## Calculated outward shift of the neighbours and maximum atomic spin moment of oxygen vacancies in crystals that contain oxygen

The table below lists the outward shift of the neighbours and maximum atomic spin moment of 15 oxygen vacancies in crystals that contain oxygen. All values were calculated with PBEsol in VASP.

| crystal | crystal structure | defect | mean outward shift of neighbours (Å) | max. spin moment of an atom (μB) |
|---|---|---|---|---|
| MnRh2O4 | spinel | O vacancy, cell of 27 atoms | -0.14 | 4.3 |
| CuCrO2 | C2/m | O vacancy, cell of 31 atoms | -0.12 | 2.7 |
| MgNi4O5 | R-3m | O vacancy (site 2 of 3), cell of 39 atoms | -0.10 | 1.4 |
| Fe3PO7 | R3m | O vacancy (2-fold site), cell of 32 atoms | -0.09 | 4.0 |
| VCr2O4 | spinel | O vacancy, cell of 27 atoms | -0.07 | 3.0 |
| Mg3Mn2O5 | C2/m | O vacancy (next to 2 Mg and 4 Mn), cell of 29 atoms | -0.03 | 4.3 |
| MgNiO2 | R-3m | O vacancy, cell of 27 atoms | -0.03 | 1.5 |
| MnWO4 | P2/c | O vacancy (next to 1 Mn and 2 W), cell of 23 atoms | 0.01 | 4.3 |
| Li3VCo2O6 | C2/m | O vacancy (next to 1 Co, 3 Li and 2 V), cell of 23 atoms | 0.04 | 1.5 |
| Mg2ZnCuO4 | P-6m2 | O vacancy (next to 3 Cu and 2 Mg), cell of 31 atoms | 0.08 | 0.4 |
| Cr3WO8 | Cmmm | O vacancy (site 1 of 3), cell of 23 atoms | 0.10 | 2.8 |
| FeSbO3 | R3c | O vacancy, cell of 29 atoms | 0.13 | 3.6 |
| TiVO4 | Cmmm | O vacancy (next to 2 Ti and 1 V), cell of 23 atoms | 0.27 | 1.4 |
| MnIn2FeO6 | P-6m2 | O vacancy (next to 3 Fe), cell of 29 atoms | 0.28 | 3.4 |
| MoPO5 | P4/n | O vacancy (1-fold site), cell of 27 atoms | 0.53 | 2.0 |

For the 4 crystals that contain manganese, the maximum atomic spin moment averages 4.1 μB. The remaining crystals average 2.2 μB. The maximum atomic spin moment does not follow the outward shift of the neighbours in any clear way for the crystals listed here.